**Overview of effective hole mass, volume per atom and formation energy in crystals that contain sulfur**

Calculated with PBE in the unnamed code, the effective hole mass, volume per atom and formation energy of 7 crystals that contain sulfur are collected in the table below.

| crystal | hole mass (mₑ) | volume per atom (Å³) | formation energy (eV/atom) |
|---|---|---|---|
| Mg3Zn2HgSe2S4 (Cm) | 0.49 | 23.8 | -0.96 |
| ZnHgS2 (Cm) | 0.21 | 23.3 | -0.46 |
| Zn4Cd4SeS7 (P3m1) | 0.42 | 23.5 | -0.70 |
| LaLuTa2S8 (Cm) | 2.17 | 24.0 | -1.27 |
| Ba3Zr2S7 (I4/mmm) | 0.82 | 27.1 | -1.91 |
| Zn3CdSeS3 (Cm) | 0.36 | 22.4 | -0.74 |
| Zn3Be2Te3SeS (Pm) | 0.28 | 23.8 | -0.50 |

Of all entries, LaLuTa2S8 has the largest effective hole mass, at 2.17 mₑ, and ZnHgS2 the smallest, at 0.21 mₑ. In most cases, the crystals whose formation energy is higher have a smaller effective hole mass.

Not every pair follows this. For Zn4Cd4SeS7, the formation energy is higher than for Zn3CdSeS3 (-0.70 eV/atom against -0.74 eV/atom), but the effective hole mass is larger (0.42 mₑ against 0.36 mₑ). A mean effective hole mass of 0.39 mₑ is found for the 4 crystals that contain selenium, against 1.07 mₑ for the others. Calculated densities with PBE are usually slightly too low, since the volumes come out slightly larger than measured. As with all such calculations, the results say nothing about whether every crystal here can be made, and some are only on paper.